Calculations with LDA in VASP 6.6.1 gave the Young's modulus and band gap for 18 crystals that contain sodium, which are tabulated below.

\begin{tabular}{lrr}
\hline
crystal & Young's modulus (GPa) & band gap (eV) \\
\hline
Cs2NaAlF6 (Fm-3m) & 63.12 & 7.272 \\
NaF (rock salt) & 94.71 & 6.434 \\
Cs2NaBiF6 (Fm-3m) & 57.83 & 4.871 \\
NaInF4 (R-3m) & 87.10 & 4.199 \\
NaSbF4 (R-3m) & 73.31 & 3.662 \\
Na5Li3Te4 (P-43m) & 30.96 & 2.390 \\
NaLiTa2O6 (Cmmm) & 279.20 & 2.274 \\
Ba6Na2BiSbO12 (R-3) & 115.78 & 2.224 \\
NaTaO2 (P6\_3/mmc) & 299.38 & 1.494 \\
NaLi2As (Heusler) & 73.45 & 1.024 \\
Na2Zn3Te4 (P-43m) & 21.12 & 0.961 \\
Na2Cd3Te4 (P-43m) & 25.00 & 0.896 \\
NaAlSeS (R3m) & 20.33 & 0.872 \\
Na2PdC2 (P-3m1) & 61.01 & 0.665 \\
NaAlGe (half-Heusler) & 89.56 & 0.285 \\
NaCdP (P6\_3mc) & 45.38 & 0.161 \\
NaInO (P4/mmm) & 104.01 & 0.000 \\
NaMoSe3 (cubic perovskite) & 64.14 & 0.000 \\
\hline
\end{tabular}

The Young's modulus and the band gap did not follow each other in any evident way. For Cs2NaAlF6 and NaMoSe3, the Young's modulus was almost equal (63.12 GPa against 64.14 GPa), whereas the band gap differed clearly (7.272 eV against 0.000 eV).